### Lattice parameter a, formation energy and density of crystals with the cubic Laves structure

We calculated the lattice parameter a, formation energy and density for 6 crystals with the cubic Laves structure, using optB88-vdW in CP2K, and collected the results in the table that follows.

```
crystal   a (Å)  formation energy (eV/atom)  density (g/cm³)
TaZn2    7.1227                      −0.034            11.46
NbZn2    7.1476                      −0.127             8.14
ZrZn2    7.4090                      −0.270             7.25
YAl2     7.8639                      −0.581             3.90
CaAl2    8.0123                      −0.406             2.43
LaAl2    8.1989                      −0.522             4.65
```

If you run down the column, TaZn2 has the highest formation energy at −0.034 eV/atom, and YAl2 has the lowest at −0.581 eV/atom. The formation energy and the density go the same way on the whole, in that the higher the one, the higher the other, as a rule rather than without fail. The tendency does not hold for every pair. CaAl2 has the higher formation energy (−0.406 eV/atom against −0.581 eV/atom for YAl2), yet its density of 2.43 g/cm³ is lower than that of YAl2, at 3.90 g/cm³. The 3 crystals that contain zinc have a mean formation energy of −0.144 eV/atom, while the others average −0.503 eV/atom.